### The substitution energy and distance to the site's neighbours of mercury-doped crystals

Here I collect 7 mercury-doped crystals and give their substitution energy and distance to the site's neighbours, each calculated with PBE+D3(BJ) using VASP.

```
crystal,crystal structure,defect,substitution energy (eV),mean distance to neighbours (Å)
ZnSnTe2,R3m,"Hg-doped, cell of 28 atoms",0.6,2.7939
InSe,P-6m2,"Hg-doped, cell of 32 atoms",1.1,2.7208
GaIn3Se3S,P3m1,"Hg-doped, cell of 32 atoms",1.2,2.7088
GaSe,R3m,"Hg-doped, cell of 28 atoms",1.3,2.6605
Ga2In2Se3S,P3m1,"Hg-doped, cell of 32 atoms",1.4,2.6353
GaInS2,R3m,"Hg-doped, cell of 28 atoms",1.5,2.5808
Al2SeS,P-6m2,"Hg-doped, cell of 32 atoms",1.8,2.5902
```

Of all the crystals here, Hg-doped ZnSnTe2 has the largest distance to the site's neighbours (2.7939 Å), while Hg-doped GaInS2 has the smallest (2.5808 Å). A larger distance to the site's neighbours usually goes with a lower substitution energy here. Compare Hg-doped Al2SeS with Hg-doped GaInS2. Although Hg-doped Al2SeS has the larger distance to the site's neighbours, 2.5902 Å against 2.5808 Å, its substitution energy of 1.8 eV is higher than that of Hg-doped GaInS2, 1.5 eV. The 4 crystals that contain sulfur have a mean distance to the site's neighbours of 2.6288 Å, the others one of 2.7251 Å.

For these neutral defects, the energies refer to atoms exchanged with the pure elements.